### Volume per atom, Young's modulus and Poisson's ratio for a set of crystals that contain platinum

The volume per atom, Young's modulus and Poisson's ratio in the following table were computed in UPET 0.3.1 with PET-OMat-S, for 11 crystals that contain platinum.

| crystal | volume per atom (Å³) | Young's modulus (GPa) | Poisson's ratio |
|---|---|---|---|
| Pt4Se3S (P-1) | 19.57 | 103.4 | 0.3603 |
| NiPt3As8 (R-3) | 18.00 | 176.9 | 0.2751 |
| Al2Pt (I4/mcm) | 16.39 | 87.8 | 0.3942 |
| TiAgPt2 (P4/mmm) | 15.93 | 134.4 | 0.3714 |
| MnFePt6 (P4/mmm) | 15.02 | 205.6 | 0.3238 |
| CoPt6IrSi8 (Cm) | 14.76 | 206.8 | 0.3122 |
| NiPtW2 (Pmmm) | 14.59 | 234.3 | 0.3480 |
| MnFePdPt (Pmm2) | 14.42 | 183.8 | 0.3046 |
| Ni3Pt3SiGe2 (Pm) | 13.80 | 112.6 | 0.3920 |
| Mn2Ni5Pt (Pmmm) | 11.93 | 234.9 | 0.2757 |
| MnFeNi9Pt (Amm2) | 11.49 | 226.8 | 0.2989 |

- Crystals with a higher Young's modulus mostly have a lower Poisson's ratio.
- Compare NiPtW2 and NiPt3As8: the Young's modulus is higher for NiPtW2 (234.3 GPa, against 176.9 GPa), but the Poisson's ratio is higher (0.3480, against 0.2751).
- Al2Pt has the highest Poisson's ratio in the table, 0.3942, and NiPt3As8 the lowest, 0.2751.

One limitation is that calculations of this kind can't tell whether all these crystals can be made. Some of them have only been described on paper.